# Young's modulus and Poisson's ratio across crystals of two elements

This brief covers 9 crystals of two elements. Their Young's modulus and Poisson's ratio, as listed in the table, were calculated with LDA in VASP.

```
crystal	structure	Young's modulus (GPa)	Poisson's ratio
HfC	rock salt	475	0.204
AlAs	Pa-3	112	0.251
LaGe3	Cu3Au type	120	0.259
InN	rock salt	275	0.263
Al3Co	Cu3Au type	180	0.289
AlCo3	Cu3Au type	251	0.325
Ag2Se	Cmce	35	0.429
HfC	zinc blende	66	0.437
CdO	P4_2/mnm	36	0.440
```

Crystals with a higher Young's modulus tend to have a lower Poisson's ratio. The tendency does not hold for AlCo3 and AlAs. Although AlCo3 has a higher Young's modulus (251 GPa, against 112 GPa for AlAs), its Poisson's ratio of 0.325 is higher than the 0.251 of AlAs. Of all entries, the Poisson's ratio is highest for CdO, at 0.440, and lowest for HfC (rock salt), at 0.204.